Using Quantum ESPRESSO at the PBEsol level, we calculated the degree of spin polarisation near the Fermi level, Fermi velocity, density of states near the Fermi level and net spin moment per atom of 8 crystals that contain iron. The results are tabulated below. Before these calculations, all structures had been relaxed with PBE.

\begin{tabular}{lrrrrr}
\hline
crystal & structure & degree of spin polarisation (\%) & mean Fermi velocity (×10⁵ m/s) & DOS within 0.2 eV of the Fermi level (states/eV per atom) & net moment per atom (μB) \\
\hline
FeNiPtRe & Pmmm & 7.5 & 2.53 & 1.3 & 0.59 \\
CrFeCN & P3m1 & 20.4 & 2.37 & 0.7 & 0.60 \\
FeB & Cmcm & 42.5 & 2.89 & 0.8 & 0.70 \\
FePt3 & Cu3Au type & 35.5 & 3.19 & 1.1 & 1.09 \\
FeNi3 & P-6m2 & 70.5 & 2.48 & 1.2 & 1.10 \\
FeNi3 & Cu3Au type & 59.1 & 3.36 & 0.7 & 1.22 \\
FeCoPt2 & Cmmm & 59.1 & 3.30 & 0.9 & 1.45 \\
FePd & R-3m & 68.7 & 3.68 & 0.9 & 1.60 \\
\hline
\end{tabular}

For the 3 entries that contain platinum, the mean density of states near the Fermi level comes to 1.1 states/eV per atom. For all other entries it is 0.9 states/eV per atom. No clear trend links the Fermi velocity to the density of states near the Fermi level across this set.